Calculated band gap and surface energy relative to the bulk and H2 for films that contain silicon

The band gap and surface energy relative to the bulk and H2 given below for 17 films that contain silicon come from calculations with PBEsol in GPAW 26.7.0.

```
crystal          crystal structure              film  band gap (eV)  surface energy against bulk and H2 (J/m²)
Si3Ge2C(100)                 I-4m2   5.5 Å, H-capped          0.462                                      -0.15
Si5Sn(010)                    Imm2   5.9 Å, H-capped          1.047                                       0.18
Si5Ge(11-20)                  P3m1   3.9 Å, H-capped          2.040                                       0.19
Si3Sn(100)                  Pmn2_1   6.0 Å, H-capped          1.342                                       0.21
SiGeSn2(11-20)                P3m1   4.2 Å, H-capped          2.246                                       0.22
Si3Ge(100)                    C2/m  19.0 Å, H-capped          0.676                                       0.24
Si3GeSn2(11-20)               P3m1   6.2 Å, H-capped          1.400                                       0.25
SiGe2Sn(11-20)                 R3m   8.2 Å, H-capped          1.000                                       0.26
SiGe2(100)                    C2/m   5.9 Å, H-capped          1.419                                       0.27
Si2Ge3Sn(010)                   Cm   4.0 Å, H-capped          1.898                                       0.29
SiGe3(11-20)                   R3m   4.0 Å, H-capped          2.002                                       0.30
SiGe(0001)                    R-3m  19.2 Å, H-capped          0.702                                       0.30
Si2Sn(010)                    Imm2  18.4 Å, H-capped          0.415                                       0.32
SiGe4Sn(010)                  Imm2   4.1 Å, H-capped          1.341                                       0.33
SiGe5(100)                   I-4m2   6.0 Å, H-capped          1.320                                       0.33
SiSn(010)                     Amm2   8.4 Å, H-capped          1.070                                       0.37
SiGeSn(100)                   C2/m   6.2 Å, H-capped          0.883                                       0.43
```

At one end of the range sits SiGeSn(100), whose surface energy relative to the bulk and H2 is 0.43 J/m², and at the other end sits Si3Ge2C(100), with -0.15 J/m². Within this table, the band gap and the surface energy relative to the bulk and H2 show no clear relation to each other.